Calculated volume per atom and density of crystals of space group P4/mbm

The values in the table were not taken from experiment but calculated with SevenNet-0 in SevenNet: they gave the volume per atom and density of 12 crystals of space group P4/mbm. The mean atomic mass in the table was not a result of the calculations but followed directly from the formula.

```
crystal	volume per atom (Å³)	density (g/cm³)	mean atomic mass (u)
Hf2Ni2Sn	16.95	11.623	118.6
Hf3Si2	18.16	10.820	118.3
Gd2MgGe2	23.20	6.931	96.8
Ga2Ni2Sn	15.00	8.314	75.1
Rb2BrF	32.28	3.470	67.5
Mn2Ga5	14.90	7.299	65.5
Mo3B2	11.56	8.890	61.9
Sr2ZrPbO6	14.88	6.359	57.0
Sr2HfRuO6	13.22	6.918	55.1
Sr2RuSnO6	13.19	6.184	49.1
LiTaO3	11.61	6.747	47.2
Sr2NbRuO6	13.08	5.907	46.5
```

The table showed a tendency for the density to be higher in crystals whose mean atomic mass was higher. One exception was Rb2BrF. Its mean atomic mass of 67.5 u was higher than the 55.1 u of Sr2HfRuO6, but its density of 3.470 g/cm³ was lower than the 6.918 g/cm³ of Sr2HfRuO6.

The heavier atoms of Rb2BrF would have raised its density, yet it was less dense than Sr2HfRuO6. This was because each atom of Rb2BrF occupied more space, 32.28 Å³ against 13.22 Å³. Mean atomic mass divided by volume per atom gives the density, so the volume difference decided it. Likewise, Gd2MgGe2 did not follow the pattern. Its mean atomic mass was 96.8 u, higher than the 61.9 u of Mo3B2, while its density was 6.931 g/cm³ and thus lower than the 8.890 g/cm³ found for Mo3B2. Despite having the heavier atoms, Gd2MgGe2 was the less dense crystal. Its volume per atom was 23.20 Å³, while that of Mo3B2 was 11.56 Å³. Density is the mean atomic mass divided by the volume per atom, and here the volume ratio exceeded the mass ratio. The highest density in the table belonged to Hf2Ni2Sn, at 11.623 g/cm³, while Rb2BrF had the lowest density, at 3.470 g/cm³.

Calculations of this kind did not show whether all of these crystals can be made, and some of them exist only on paper.